The table below lists the density and volume per atom of 17 crystals of space group P6/mmm, calculated with PBEsol in the unnamed plane-wave code. From the formula alone follows the mean atomic mass, so this column is not a calculated result.

| crystal | mean atomic mass (u) | density (g/cm³) | volume per atom (Å³) |
|---|---|---|---|
| Mg | 24 | 1.8 | 22.83 |
| TiBe12 | 12 | 2.3 | 8.62 |
| Al | 27 | 2.7 | 16.84 |
| Sc | 45 | 3.2 | 23.45 |
| ZrSi2 | 49 | 5.0 | 16.27 |
| CoSi | 44 | 5.9 | 12.19 |
| CsCr3Sb5 | 100 | 6.3 | 26.21 |
| Ge | 73 | 6.6 | 18.36 |
| La | 139 | 6.7 | 34.24 |
| AgB2 | 43 | 7.0 | 10.29 |
| Co | 59 | 8.7 | 11.31 |
| CoSn | 89 | 9.0 | 16.39 |
| Cu | 64 | 9.2 | 11.52 |
| Ni | 59 | 9.2 | 10.54 |
| LaRh3B2 | 78 | 9.7 | 13.36 |
| Pd | 106 | 11.2 | 15.74 |
| Bi | 209 | 11.4 | 30.36 |

Of all entries, Bi has the highest density (11.4 g/cm³) and Mg the lowest (1.8 g/cm³). Crystals with a higher mean atomic mass mostly have a higher density as well. This does not hold for CsCr3Sb5 and Ni. The mean atomic mass of CsCr3Sb5 is higher (100 u against 59 u), while its density is lower (6.3 g/cm³ against 9.2 g/cm³). With a volume per atom of 26.21 Å³, against 10.54 Å³ for Ni, CsCr3Sb5 ends up less dense even though its atoms weigh more. An exception of the same kind is La compared with Cu. Here La has the higher mean atomic mass (139 u against 64 u for Cu), and its density is nevertheless lower (6.7 g/cm³ against 9.2 g/cm³). Why is La less dense than Cu despite heavier atoms? Each atom of La takes up 34.24 Å³, against 11.52 Å³ in Cu, and that accounts for the difference.